## Results for crystals that contain selenium: formation energy, transverse speed of sound, Young's modulus and electronic permittivity

We calculated the formation energy, transverse speed of sound, Young's modulus and electronic permittivity of 9 crystals that contain selenium. The calculations used PBEsol and were run in VASP 6.6.1.

| crystal | formation energy (eV/atom) | transverse speed of sound (km/s) | Young's modulus (GPa) | electronic relative permittivity |
|---|---|---|---|---|
| CsRbMgSe2 (P-4m2) | -0.8215 | 1.58 | 26 | 4.675 |
| MgZnSe2 (P6_3mc) | -0.9209 | 2.17 | 53 | 5.990 |
| MgZnSe2 (P-4m2) | -0.9292 | 2.16 | 53 | 5.932 |
| Mg2ZnCdSeS3 (Amm2) | -0.9927 | 2.33 | 53 | 5.329 |
| Li3TaSe3S (R3m) | -1.0179 | 1.30 | 14 | 3.380 |
| CsKSe (half-Heusler) | -1.0572 | 1.28 | 14 | 3.530 |
| Mg2SeS (P4/mmm) | -1.3564 | 3.73 | 120 | 6.020 |
| K3NaTeSeO6 (P3) | -1.5315 | 1.95 | 34 | 2.908 |
| Y4TeSeO4 (Cmmm) | -3.1131 | 2.61 | 103 | 6.772 |

The electronic permittivity ranges from 2.908 for K3NaTeSeO6 to 6.772 for Y4TeSeO4. The electronic permittivity and the Young's modulus tend to rise together. A higher electronic permittivity usually comes with a higher Young's modulus.

CsKSe and K3NaTeSeO6 break the tendency. With 3.530, CsKSe has a higher electronic permittivity than K3NaTeSeO6, which has 2.908. Yet the Young's modulus of CsKSe, 14 GPa, is lower than that of K3NaTeSeO6, 34 GPa. MgZnSe2 (P-4m2) and Mg2SeS have nearly the same electronic permittivity, 5.932 and 6.020. Their Young's moduli differ clearly, with 53 GPa against 120 GPa.